# Crystals that contain nitrogen: computed minimum direct gaps

Collected here are the minimum direct gaps of 8 crystals that contain nitrogen, as obtained from r2SCAN+SOC calculations in the unnamed plane-wave code. Prior to the calculations reported here, each structure was relaxed with r2SCAN. The mean atomic mass in the table is not a result of the calculations but follows from the formula.

| crystal | structure | minimum direct gap (eV) | mean atomic mass (u) |
|---|---|---|---|
| ScAlN2 | C2/m | 1.6 | 24.99 |
| Mg2AsN3 | Cmc2_1 | 3.4 | 27.59 |
| YAl2N3 | P2_1/m | 2.0 | 30.82 |
| YSc2AlN4 | I4/mmm | 0.7 | 32.73 |
| AlGa2N3 | C2/m | 1.5 | 34.74 |
| YAlN2 | C2/m | 1.0 | 35.98 |
| Y2AlN3 | C2/m | 1.0 | 41.14 |
| LaCN | C2/m | 0.8 | 54.98 |

A tendency can be seen for the minimum direct gap to be smaller in crystals whose mean atomic mass is higher. Against this trend, Y2AlN3 has a higher mean atomic mass than YSc2AlN4 (41.14 u and 32.73 u), but a minimum direct gap that is larger, 1.0 eV as opposed to 0.7 eV. With 3.4 eV, Mg2AsN3 shows the largest minimum direct gap of the set, whereas YSc2AlN4, at 0.7 eV, shows the smallest minimum direct gap.